With GFN1-xTB in tblite 0.8.0, we calculate the maximum zone-centre phonon frequency without LO shift, mean nearest-neighbour distance and density of 10 crystals of four elements and list them below. The formula fixes the mean atomic mass, so no calculation enters it.

| crystal | structure | max. phonon at Γ, no LO shift (cm⁻¹) | mean atomic mass (u) | mean nearest-neighbour distance (Å) | density (g/cm³) |
|---|---|---|---|---|---|
| AlB3P2N2 | P-6m2 | 939.38 | 18.7 | 1.818 | 2.35 |
| Al10SbAsP8 | Pm | 442.19 | 35.7 | 2.394 | 2.72 |
| Al2GaAsP2 | I-4m2 | 399.74 | 43.4 | 2.397 | 3.31 |
| Al5SbAs2P2 | Imm2 | 417.45 | 46.8 | 2.406 | 3.51 |
| Ti2MoSnS8 | C2/m | 354.27 | 47.2 | 2.359 | 4.16 |
| AlGa2AsP2 | Imm2 | 387.57 | 50.5 | 2.419 | 3.76 |
| AlGa2SbP4 | P-4m2 | 385.49 | 51.5 | 2.446 | 3.66 |
| TiMoSe2S2 | P-6m2 | 343.76 | 61.0 | 2.492 | 5.46 |
| Al2Ga2SbAs3 | P-4m2 | 362.17 | 67.5 | 2.466 | 4.70 |
| Al3Ga4BiAs6 | I-4m2 | 326.35 | 72.7 | 2.517 | 4.84 |

The maximum zone-centre phonon frequency without LO shift is highest for AlB3P2N2 and lowest for Al3Ga4BiAs6: 939.38 cm⁻¹ against 326.35 cm⁻¹. Crystals with a higher density mostly have a lower maximum zone-centre phonon frequency without LO shift. Al5SbAs2P2 and Al2GaAsP2 break the tendency. The density is higher for Al5SbAs2P2 (3.51 g/cm³, against 3.31 g/cm³), while the maximum zone-centre phonon frequency without LO shift is higher for Al5SbAs2P2 (417.45 cm⁻¹, against 399.74 cm⁻¹).